# Calculated minimum direct gaps for crystals of space group Cmm2

For 11 crystals of space group Cmm2, PBEsol calculations in GPAW yield the minimum direct gaps shown in the table. These calculations use structures previously relaxed with r2SCAN. The calculations do not produce the mean atomic mass. The formula determines it.

```
crystal,mean atomic mass (u),minimum direct gap (eV)
Hf2NbIrO8,64.17,0.6
Si5GeSn2,56.31,0.2
Hf2TaIrO8,71.51,0.8
Be3CdTe2S2,57.35,1.3
Zn3CdTe2S2,78.48,0.7
TaAu3Te2S2,136.40,1.2
Mg3CdTe2S2,63.08,1.3
VCu3Se2S2,57.96,1.2
TaCu3Se2S2,74.21,2.1
Sc3Al3Ga2N8,29.21,2.5
Sc3Al3Ga2As8,59.66,0.6
```

Sc3Al3Ga2N8 has the largest minimum direct gap in the table, at 2.5 eV, and Si5GeSn2 the smallest, at 0.2 eV. These results do not tie the mean atomic mass to the minimum direct gap in any consistent way.